**Films with (10-10) faces and their calculated band gap and electron affinity**

The table below lists the band gap and electron affinity of 13 films with (10-10) faces, all of which were calculated with r2SCAN in VASP 6.6.1. The geometries entering the calculations had been obtained earlier by relaxation with PBE.

```
crystal            crystal structure                     film  band gap (eV)  electron affinity (eV)
AlP(10-10)                  wurtzite                   10.1 Å          2.170                    3.79
C(10-10)                    P6_3/mmc          8.7 Å, H-capped          2.653                    0.47
ZnSe(10-10)                        –  10 Å, Se at the surface          2.136                    3.85
AlN(10-10)                  wurtzite                    8.1 Å          3.017                    2.83
TiTl2As2S6(10-10)                P-3                    5.7 Å          1.191                    3.93
LiCl(10-10)                 wurtzite                   13.6 Å          6.459                    1.37
AlGa2In3N6(10-10)               P31m                   10.1 Å          1.108                    4.45
MgTe(10-10)                 wurtzite                   16.0 Å          2.977                    3.13
BN(10-10)                   wurtzite                   19.9 Å          4.334                    2.29
AlIn2P3(10-10)                 P-3m1                    6.6 Å          0.310                    4.17
SiGe3(10-10)                  P6_3mc          7.0 Å, H-capped          1.266                    3.48
SiC(10-10)                  wurtzite          5.4 Å, H-capped          3.853                    1.40
GaN(10-10)                  wurtzite                    5.6 Å          2.149                    3.80
```

The electron affinity and the band gap broadly move in opposite directions, so that crystals whose electron affinity is larger usually have a smaller band gap. Not all crystals follow the trend, as BN(10-10) and C(10-10) show. The electron affinity is larger for BN(10-10) (2.29 eV versus 0.47 eV), but the band gap of BN(10-10), 4.334 eV, is larger than that of C(10-10), 2.653 eV. At the upper end of the band gap values stands LiCl(10-10) with 6.459 eV, and at the lower end stands AlIn2P3(10-10) with 0.310 eV.